The table below gives the density, volume per atom and formation energy for 18 crystals of four elements. All numbers come from PBEsol calculations run in GPAW.

| crystal | density (g/cm³) | volume per atom (Å³) | formation energy (eV/atom) |
|---|---|---|---|
| YTaSiGe (Pc) | 8.55 | 17.983 | -0.5419 |
| TaVAl2O8 (Cm) | 5.05 | 11.335 | -2.7713 |
| Li4AlCu2Ag (R-3m) | 4.38 | 13.723 | -0.0296 |
| PdPtIr2Si4 (Pm) | 11.46 | 14.460 | -0.7335 |
| Co2Cu3AuSn6 (P312) | 9.22 | 18.270 | -0.0980 |
| SiGeCO6 (P2) | 3.12 | 12.326 | -1.6904 |
| Ti3Ni3Si2Ge (P-6) | 6.34 | 13.041 | -0.8231 |
| LaYMgOs (F-43m) | 8.03 | 22.878 | 0.0225 |
| Cs2MnTlH6 (Fm-3m) | 5.38 | 16.397 | -0.0335 |
| NiPd2PtSi4 (Pm) | 8.56 | 14.041 | -0.6174 |
| MgSiAsP (R3m) | 2.96 | 22.224 | -0.1065 |
| Sr2WTeO8 (I-4) | 5.87 | 14.485 | -2.2709 |
| HfTaVC3 (P3m1) | 11.55 | 10.693 | -0.6911 |
| Mg2HfSnO6 (R3) | 6.43 | 11.408 | -2.6614 |
| Na4OsSN2 (P4/mmm) | 4.40 | 16.142 | -0.3691 |
| Ta3Ni3SiGe2 (P-6) | 11.98 | 13.748 | -0.5009 |
| Lu2VAsO8 (I-4m2) | 6.59 | 12.669 | -2.6763 |
| ZrTi2TaSi4 (Pm) | 6.49 | 15.356 | -0.7934 |

The columns for volume per atom and formation energy show a trend. The formation energy mostly increases as the volume per atom increases. The trend does not hold for YTaSiGe and Li4AlCu2Ag. YTaSiGe has a volume per atom of 17.983 Å³, while Li4AlCu2Ag has 13.723 Å³. However, YTaSiGe has a formation energy of -0.5419 eV/atom, which is lower than the -0.0296 eV/atom of Li4AlCu2Ag.